## Results for crystals that contain lead: effective hole mass and band gap

Below are the effective hole mass and band gap of 8 crystals that contain lead, all calculated with PBEsol using CP2K 2026.2. Before these calculations, I relaxed the crystal structures with r2SCAN.

| crystal | structure | hole mass (mₑ) | band gap (eV) |
|---|---|---|---|
| K2SnPbO4 | P-6m2 | 8.88 | 0.997 |
| Pb2TeO5 | C2/m | 1.33 | 1.543 |
| TaInPb2O6 | I4/m | 0.87 | 2.171 |
| LiRePb2O6 | Fm-3m | 0.42 | 1.197 |
| Cd2PbTe2Se | Cm | 0.45 | 0.968 |
| Ti3SnPb2O9 | P4/mmm | 0.42 | 1.219 |
| SrNiWPbO6 | F-43m | 3.38 | 1.167 |
| GaPbBO4 | Pnma | 2.80 | 3.104 |

Knowing the band gap of a crystal in this set says little about its effective hole mass.